Computed maximum atomic spin moment and density of states near the Fermi level, films with (100) faces

This data set lists the maximum atomic spin moment and density of states near the Fermi level of 7 films with (100) faces. All values were calculated with r2SCAN in VASP 6.6.1. Before these calculations, all geometries had been optimised using PBEsol.

```
crystal          crystal structure                    film  max. spin moment of an atom (μB)  DOS within 0.2 eV of the Fermi level (states/eV per atom)
CoRuSi2(100)                  P2_1                   9.1 Å                              0.59                                                       0.41
CsCoCuS2(100)                I-4m2                   3.8 Å                              1.51                                                       0.29
VO2(100)                  P4_2/mnm                   6.8 Å                              1.54                                                       0.34
Co5Ru(100)                    C2/m                  12.2 Å                              1.95                                                       0.79
Co3Pd2Ir(100)                    –  8 Å, Ir at the surface                              2.20                                                       0.83
FeNi2Pd2Pt(100)                 C2                   6.5 Å                              3.37                                                       0.87
MnFeCo(100)                   I4mm                   4.2 Å                              3.89                                                       0.83
```

Sorting the table by maximum atomic spin moment shows that the density of states near the Fermi level is mostly higher where the maximum atomic spin moment is larger, though not in every case. The trend does not hold for CsCoCuS2(100) and CoRuSi2(100). Although CsCoCuS2(100) has the larger maximum atomic spin moment of the two (1.51 μB versus 0.59 μB), its density of states near the Fermi level of 0.29 states/eV per atom is lower than that of CoRuSi2(100) (0.41 states/eV per atom). The values of density of states near the Fermi level span from 0.29 states/eV per atom (CsCoCuS2(100)) up to 0.87 states/eV per atom (FeNi2Pd2Pt(100)).